Calculated elastic constant C11, density and lattice parameter a of crystals of the CsCl type

Listed below are the elastic constant C11, density and lattice parameter a of 12 crystals of the CsCl type. All values were calculated with MACE-MPA-0 in MACE 0.3.16.

```
crystal  C11 (GPa)  density (g/cm³)   a (Å)
TiCu           115            6.337  3.0791
NbV            230            7.598  3.1562
YCu            108            5.930  3.4950
YAu            126           10.100  3.6089
AgSn            43            8.198  3.5803
ScCu           131            5.195  3.2612
LaZn            61            6.364  3.7634
AgPb            46           10.534  3.6758
InSb            33            7.194  3.7939
YAg             92            6.702  3.6532
LiZr            68            4.333  3.3508
MnRh           258            9.260  3.0476
```

Among these crystals, AgPb has the highest density, at 10.534 g/cm³, and LiZr the lowest density, at 4.333 g/cm³. The data show no clear connection between the lattice parameter a and the density. A pair with similar lattice parameter a but clearly different density is AgPb (3.6758 Å, 10.534 g/cm³) and YAg (3.6532 Å, 6.702 g/cm³).